### Work function and density of states near the Fermi level in films that contain silicon, computed values

The table lists 12 films that contain silicon. For each one it gives the work function and density of states near the Fermi level. All values were calculated with PBE in VASP.

| crystal | crystal structure | film | work function (eV) | DOS within 0.2 eV of the Fermi level (states/eV per atom) |
|---|---|---|---|---|
| TiRuSi(001) | – | 7 Å, Si at the surface | 3.63 | 1.06 |
| LaNi2SiSn(100) | I4mm | 6.4 Å | 3.60 | 0.82 |
| LaNiSi2(001) | Cmcm | 4.1 Å | 3.66 | 0.84 |
| NbSi2(0001) | P6_422 | 8.8 Å | 4.01 | 0.80 |
| W2Si2GeC(110) | – | 9 Å, C at the surface | 4.35 | 0.55 |
| TiWSi4(110) | F222 | 4.1 Å | 4.21 | 0.60 |
| WSi2(101) | I4/mmm | 12.0 Å | 5.02 | 0.43 |
| ScVSi4(110) | F222 | 8.4 Å | 3.76 | 0.73 |
| Pt2W5Si5Ge3(100) | – | 8 Å, Pt at the surface | 4.84 | 0.74 |
| TiSi(100) | – | 7 Å, Ti at the surface | 3.89 | 0.72 |
| TiTaSi2(010) | – | 8 Å, Ta at the surface | 3.94 | 0.66 |
| TiPdSi2(100) | Pmn2_1 | 5.9 Å | 4.57 | 0.68 |

LaNi2SiSn(100) has the smallest work function of all entries. WSi2(101) has the largest work function. Crystals with a larger work function tend to have a lower density of states near the Fermi level. The trend is not strict. For Pt2W5Si5Ge3(100) the work function is 4.84 eV, for TiTaSi2(010) it is 3.94 eV. So Pt2W5Si5Ge3(100) has the larger work function. But the density of states near the Fermi level of Pt2W5Si5Ge3(100) (0.74 states/eV per atom) is higher than that of TiTaSi2(010) (0.66 states/eV per atom). Of the crystals listed, 4 contain tungsten. Their work function averages 4.60 eV, against 3.88 eV for the others.